Volumes per atom of crystals of space group R-3

For 11 crystals of space group R-3, the volumes per atom given below were obtained from PBE+U calculations carried out in VASP 6.6.1. The mean atomic mass listed in the table is obtained from the formula and does not depend on the calculations.

```
crystal      volume per atom (Å³)  mean atomic mass (u)
LiMnC2O6                      9.9                    18
Mn4Co3AgO12                  10.1                    35
La2CrNiO6                    12.1                    48
CdCoC2O6                     10.8                    29
V4Mn3CuO12                   10.4                    31
ZrMnO3                       12.6                    39
Cr8AgO13                     11.2                    33
La2CrCoO6                    11.7                    48
Fe3TeO6                      12.1                    39
KLuFe6O8                     12.3                    42
CoAg3F6                      15.8                    50
```

- A higher mean atomic mass is, for most entries, accompanied by a larger volume per atom.
- La2CrCoO6 and ZrMnO3 run counter to this tendency. With 48 u, La2CrCoO6 has a higher mean atomic mass than ZrMnO3 with 39 u, but a smaller volume per atom: 11.7 Å³ compared with 12.6 Å³.
- For the crystals that contain manganese, 4 in number, the volume per atom averages 10.8 Å³. The others average 12.3 Å³.